**Maximum atomic spin moment and maximum gap near the Fermi level for a set of point defects in crystals that contain zirconium**

Listed below are 6 point defects in crystals that contain zirconium with their maximum atomic spin moment and maximum gap near the Fermi level. These are calculated values, obtained with rSCAN in VASP. The crystal structures had been relaxed beforehand with PBE.

```
crystal      crystal structure                                      defect  max. spin moment of an atom (μB)  max. gap near the Fermi level (eV)
ZrHfGe2O8                  I-4                  Ga-doped, cell of 24 atoms                               0.1                                 4.5
Zr3HfO8                   Pmm2                  Bi-doped, cell of 24 atoms                               0.1                                 3.4
ZrO2                  P4_2/nmc                  Bi-doped, cell of 24 atoms                               0.1                                 3.3
ZrHf3O8                   Pmm2  Hf vacancy (site 1 of 2), cell of 23 atoms                               0.9                                 3.0
Zr3Hf2O10               I4/mmm                                       10% N                               0.5                                 2.4
Zr4Co4BiSb3              P-43m         Zr-on-Co antisite, cell of 24 atoms                               1.3                                 0.3
```

In the table, Ga-doped ZrHfGe2O8 has the largest maximum gap near the Fermi level and the Zr-on-Co antisite in Zr4Co4BiSb3 the smallest maximum gap near the Fermi level, with values of 4.5 eV and 0.3 eV respectively. The maximum gap near the Fermi level and the maximum atomic spin moment tend to move in opposite directions: crystals with a larger maximum gap near the Fermi level mostly show a smaller maximum atomic spin moment. An exception can be seen in the Hf vacancy in ZrHf3O8, whose maximum gap near the Fermi level (3.0 eV) is larger than that of Zr3Hf2O10 with 10% N (2.4 eV), while its maximum atomic spin moment (0.9 μB) is larger than that of Zr3Hf2O10 with 10% N (0.5 μB).